# Density, volume per atom and formation energy of crystals that contain molybdenum

Below are density, volume per atom and formation energy of 18 crystals that contain molybdenum, calculated with PBE using VASP.

| crystal | structure | density (g/cm³) | volume per atom (Å³) | formation energy (eV/atom) |
|---|---|---|---|---|
| TaVMoP3 | P3m1 | 7.958 | 14.633 | −0.804 |
| WMo3N4 | P-6m2 | 10.772 | 10.169 | −0.388 |
| Au6Pt6W3Mo | I4mm | 18.828 | 16.536 | 0.330 |
| BaMoO4 | I4_1/a | 4.712 | 17.459 | −2.594 |
| WMo3N2 | Imm2 | 11.278 | 12.262 | −0.250 |
| MoP2O8 | Pnnm | 3.095 | 13.946 | −1.940 |
| ZrHfW3Mo | R3m | 13.734 | 18.482 | −0.156 |
| Hf2MoSiN4 | P4mm | 10.160 | 10.971 | −0.858 |
| ZrTa2Nb2MoN6 | P-6 | 9.624 | 11.775 | −1.083 |
| OsMoTe2Se2 | P2/m | 8.710 | 22.220 | −0.073 |
| WMoN | R3m | 13.342 | 12.189 | −0.178 |
| WMoSi4 | Cmme | 7.960 | 13.633 | −0.416 |
| Na2ZrMoO6 | R3 | 4.371 | 12.503 | −2.413 |
| ZrHfMo4 | F-43m | 9.928 | 18.217 | −0.155 |
| CoMoSi4 | Cmme | 5.760 | 12.840 | −0.233 |
| Nb2WMo3 | Cmm2 | 11.018 | 16.516 | −0.062 |
| MoPbO4 | Cmmm | 6.793 | 14.958 | −1.537 |
| Hf2TiMoN4 | P4mm | 10.591 | 10.912 | −1.341 |

A higher formation energy usually goes with a higher density. An exception: CoMoSi4 has a higher formation energy than Hf2TiMoN4 (−0.233 eV/atom, −1.341 eV/atom), and still its density is lower (5.760 g/cm³, 10.591 g/cm³).

A further case is OsMoTe2Se2, whose formation energy of −0.073 eV/atom is higher than the −0.388 eV/atom of WMo3N4, even though its density of 8.710 g/cm³ is lower than the 10.772 g/cm³ of WMo3N4. The formation energy ranges from −2.594 eV/atom for BaMoO4 to 0.330 eV/atom for Au6Pt6W3Mo. PBE usually gives volumes slightly larger than measured, and so densities slightly too low.